The table lists density of states near the Fermi level, formation energy and volume per atom for 10 crystals that contain thorium, calculated with PBEsol in VASP.

\begin{tabular}{lrrrr}
\hline
crystal & structure & DOS within 0.2 eV of the Fermi level (states/eV per atom) & formation energy (eV/atom) & volume per atom (Å³) \\
\hline
ThNi5 & P6/mmm & 1.082 & -0.41 & 13.469 \\
Th2CoN3 & Immm & 0.443 & -1.44 & 13.701 \\
ThPt5 & P6/mmm & 0.754 & -0.79 & 18.059 \\
ThIr2 & cubic Laves & 0.959 & -0.81 & 18.452 \\
ThOs2 & cubic Laves & 0.852 & -0.23 & 18.591 \\
Th2BiIO2 & P4mm & 0.080 & -2.44 & 21.981 \\
ThAs & CsCl type & 0.782 & -1.16 & 23.447 \\
ThAu & Cmcm & 1.066 & -0.62 & 25.129 \\
Th2Zn & I4/mcm & 1.104 & -0.15 & 25.785 \\
Th2In & I4/mcm & 0.981 & -0.21 & 29.441 \\
\hline
\end{tabular}

Th2Zn has the highest formation energy at −0.15 eV/atom. Th2BiIO2 has the lowest formation energy at −2.44 eV/atom. Density of states near the Fermi level tends to be higher where formation energy is higher. ThOs2 and ThAu go against this: ThOs2 has the higher formation energy (−0.23 eV/atom against −0.62 eV/atom) but the lower density of states near the Fermi level (0.852 states/eV per atom against 1.066 states/eV per atom).